Listed below are 16 crystals of space group Amm2 with their longitudinal speed of sound and transverse speed of sound, all calculated with PBEsol using GPAW.

```
crystal     longitudinal speed of sound (km/s)  transverse speed of sound (km/s)
BaSiO3                                    5.58                              3.18
Si5Ge3                                    6.25                              3.45
TaNbB2                                    7.31                              4.49
Al3BSb2As2                                5.20                              2.96
Zn4TeSe3                                  4.22                              2.23
ZnCd3Te3S                                 3.39                              1.66
TiTaGe2                                   4.82                              2.27
Si7Sn                                     7.14                              4.19
Al2In2As3P                                4.97                              2.73
ScNbPb2O6                                 4.68                              2.49
WMoSiGe3                                  6.39                              3.99
ZnCd3Se3S                                 3.84                              1.85
Al4As3P                                   6.21                              3.47
YVPb2O6                                   3.68                              1.73
B4BiP3                                    7.40                              4.63
In2IBr                                    2.48                              1.31
```

- Of all entries, B4BiP3 has the highest transverse speed of sound (4.63 km/s) and In2IBr the lowest transverse speed of sound (1.31 km/s).
- Crystals with a higher longitudinal speed of sound tend to have a higher transverse speed of sound.
- Si5Ge3 and Al4As3P are one exception to this tendency: Si5Ge3 has the higher longitudinal speed of sound (6.25 km/s against 6.21 km/s), yet its transverse speed of sound is lower (3.45 km/s against 3.47 km/s).
- For the 3 crystals that contain boron, the mean transverse speed of sound is 4.03 km/s, against 2.66 km/s for the rest.